For 9 niobium vacancies I calculated the density of states near the Fermi level and outward shift of the neighbours with r2SCAN, using VASP. The results are in the table.

```json
[
  {"crystal": "Nb3Pt", "crystal structure": "Pm-3n", "defect": "Nb vacancy, cell of 31 atoms", "DOS within 0.4 eV of the Fermi level (states/eV per atom)": 0.93, "mean outward shift of neighbours (Å)": -0.03},
  {"crystal": "Ti2NbCN2", "crystal structure": "Amm2", "defect": "Nb vacancy (next to 2 C and 4 N), cell of 23 atoms", "DOS within 0.4 eV of the Fermi level (states/eV per atom)": 0.34, "mean outward shift of neighbours (Å)": 0.04},
  {"crystal": "NbO", "crystal structure": "Pm-3m", "defect": "Nb vacancy, cell of 23 atoms", "DOS within 0.4 eV of the Fermi level (states/eV per atom)": 0.33, "mean outward shift of neighbours (Å)": 0.03},
  {"crystal": "ZrTiNbN3", "crystal structure": "I4mm", "defect": "Nb vacancy, cell of 29 atoms", "DOS within 0.4 eV of the Fermi level (states/eV per atom)": 0.31, "mean outward shift of neighbours (Å)": 0.05},
  {"crystal": "HfNbCN", "crystal structure": "R3m", "defect": "Nb vacancy, cell of 27 atoms", "DOS within 0.4 eV of the Fermi level (states/eV per atom)": 0.24, "mean outward shift of neighbours (Å)": 0.08},
  {"crystal": "NbN", "crystal structure": "NiAs type", "defect": "Nb vacancy, cell of 35 atoms", "DOS within 0.4 eV of the Fermi level (states/eV per atom)": 0.24, "mean outward shift of neighbours (Å)": 0.10},
  {"crystal": "TaNbN2", "crystal structure": "Cm", "defect": "Nb vacancy (site 1 of 2), cell of 23 atoms", "DOS within 0.4 eV of the Fermi level (states/eV per atom)": 0.19, "mean outward shift of neighbours (Å)": 0.13},
  {"crystal": "Nb2PdSe3S3", "crystal structure": "–", "defect": "Nb vacancy (next to 4 S and 3 Se), sheet, cell of 26 atoms", "DOS within 0.4 eV of the Fermi level (states/eV per atom)": 0.19, "mean outward shift of neighbours (Å)": 0.04},
  {"crystal": "Ta2NbN3", "crystal structure": "Amm2", "defect": "Nb vacancy, cell of 29 atoms", "DOS within 0.4 eV of the Fermi level (states/eV per atom)": 0.18, "mean outward shift of neighbours (Å)": 0.11}
]
```

The outward shift of the neighbours and the density of states near the Fermi level tended to move in opposite directions: where the outward shift of the neighbours was larger, the density of states near the Fermi level was mostly lower. One exception was the Nb vacancy in HfNbCN: its outward shift of the neighbours was larger than that of the Nb vacancy in Nb2PdSe3S3 (0.08 Å against 0.04 Å), yet its density of states near the Fermi level was higher (0.24 states/eV per atom against 0.19 states/eV per atom).